For this exercise, the volume per atom and lattice parameter c of 17 crystals of space group C2/c that contain nitrogen were calculated with PET-MAD-S 1.6, using UPET, and collected in the table below. The mean atomic mass needed no calculation of the kind described above, since it followed from the formula alone.

```
crystal    mean atomic mass (u)  volume per atom (Å³)  c (Å)
SrSe2C2N2                    43                 20.76   8.23
BaN2                         55                 18.16   7.16
RbReN2F2                     56                 17.38   6.36
YWN3                         63                 15.07   6.22
YIn2N3                       60                 13.26   5.79
YScGaN3                      41                 12.00   5.66
ScInN2                       47                 11.94   5.60
Sc3InN4                      38                 11.65   5.56
YScAlN3                      34                 11.64   5.56
Hf3NbN4                      86                 11.48   5.49
Mg3Al2N4                     20                 10.85   5.45
ZrTaNbN3                     68                 11.27   5.44
Sc3GaN4                      33                 10.89   5.43
ScGaInN3                     45                 11.12   5.42
Sc2AlN3                      26                 10.36   5.31
TiTaNbN3                     61                 10.30   5.30
TiNb2N3                      46                 10.35   5.29
```

As a rule, though not without exceptions, the crystals with the larger lattice parameter c were also those with the larger volume per atom. Comparing Mg3Al2N4 with ScGaInN3 gave a counterexample. The lattice parameter c of Mg3Al2N4, 5.45 Å, was larger than that of ScGaInN3, 5.42 Å, whereas its volume per atom, 10.85 Å³, was smaller than the 11.12 Å³ found for ScGaInN3. Reading down the column, we found the largest lattice parameter c for SrSe2C2N2 (8.23 Å) and the smallest lattice parameter c for TiNb2N3 (5.29 Å).